This table summarizes defect formation energy and gap between filled and empty levels of 11 fluorine interstitials in crystals that contain oxygen, as computed at the r2SCAN level with VASP 6.6.1.

| crystal | crystal structure | defect | defect formation energy (eV) | gap between filled and empty levels (eV) |
|---|---|---|---|---|
| CdSbO3 | R3 | F interstitial, cell of 31 atoms | -2.46 | 0.00 |
| Mg2ZnCdO4 | P4/mmm | F interstitial, cell of 33 atoms | -0.26 | 0.00 |
| Ba2TiPbO6 | P4mm | F interstitial, cell of 31 atoms | -0.42 | 0.00 |
| GeBi2O5 | Cmc2_1 | F interstitial, cell of 33 atoms | -0.93 | 0.37 |
| MnCO3 | R-3c | F interstitial, cell of 41 atoms | -0.69 | 0.39 |
| Al2GaInO6 | Cm | F interstitial, cell of 31 atoms | -0.24 | 0.73 |
| InHO2 | Pmn2_1 | F interstitial, cell of 33 atoms | 1.04 | 0.83 |
| SiGeO4 | C2 | F interstitial, cell of 37 atoms | 0.03 | 1.16 |
| Si3GeO8 | C2 | F interstitial, cell of 25 atoms | 0.39 | 1.41 |
| ZnAl3GaCdO8 | R3m | F interstitial, cell of 29 atoms | 1.34 | 1.47 |
| MgO | rock salt | F interstitial, cell of 55 atoms | 2.29 | 2.29 |

Crystals with a larger gap between filled and empty levels tend to have a higher defect formation energy as well. An exception is the F interstitial in GeBi2O5, whose gap between filled and empty levels of 0.37 eV exceeds that of the F interstitial in Mg2ZnCdO4 (0.00 eV), yet whose defect formation energy (-0.93 eV) is lower than that of the F interstitial in Mg2ZnCdO4 (-0.26 eV). Only neutral defects are treated, and each energy refers to exchange of atoms with the pure elements.